This table contains density and volume per atom of 16 crystals of space group Pmm2, computed at the PBE level with the unnamed code.

| crystal | density (g/cm³) | volume per atom (Å³) |
|---|---|---|
| HfN | 8.92 | 17.9 |
| SrAg3 | 7.15 | 23.9 |
| Pd4B | 9.88 | 14.7 |
| Zr2AlSe4 | 5.31 | 23.4 |
| Na | 1.02 | 37.5 |
| Al3BAs4 | 3.89 | 20.9 |
| AlBSb3P2 | 4.89 | 22.6 |
| Al3BP4 | 2.44 | 18.4 |
| InSb | 6.60 | 29.8 |
| In5Sb3As2 | 6.67 | 27.1 |
| ZnBe2Te4S | 5.11 | 25.4 |
| Al2O3 | 3.44 | 9.8 |
| Zn3BeSe4 | 4.95 | 21.9 |
| Al3InAs4 | 4.14 | 24.8 |
| Mg3Si | 2.09 | 20.1 |
| Zn3CdTe4 | 5.47 | 31.1 |

The volume per atom is largest for Na and smallest for Al2O3, with values of 37.5 Å³ and 9.8 Å³ respectively. No clear relation between the density and the volume per atom is seen in this table. Densities are calculated by dividing the mean atomic mass, in u, by the volume per atom, in Å³, and multiplying by 1.6605 for g/cm³.